For 13 crystals of space group R32, effective electron mass, minimum direct gap and density were calculated with PBE using VASP 6.6.1. The results are given below.

```
crystal     electron mass (mₑ)  minimum direct gap (eV)  density (g/cm³)
RbMg2BO3F2                0.57                     4.81            2.378
CaHfAl2O6                 0.70                     3.86            6.082
SrHfAl2O6                 0.62                     3.69            6.595
YSc2AlO6                  0.50                     3.43            4.100
HfAl2PbO6                 0.84                     3.20            8.293
LuGaO3                    0.30                     2.86            8.180
SrSc2TiO6                 1.12                     2.32            4.104
MgSnO3                    0.26                     2.28            5.437
LaSc2BiO6                 0.51                     1.87            6.555
RbLiNb2O6                 0.48                     1.72            4.891
LaAl2AsO6                 0.35                     1.20            5.662
InFeO3                    1.58                     0.95            6.179
BaAl2SnO6                 0.18                     0.33            5.871
```

The highest density in the table belongs to HfAl2PbO6 (8.293 g/cm³), the lowest to RbMg2BO3F2 (2.378 g/cm³). The values of effective electron mass and density in the table are not related in a clear way.

These results do not establish that all listed crystals can be made, and some of them exist only on paper.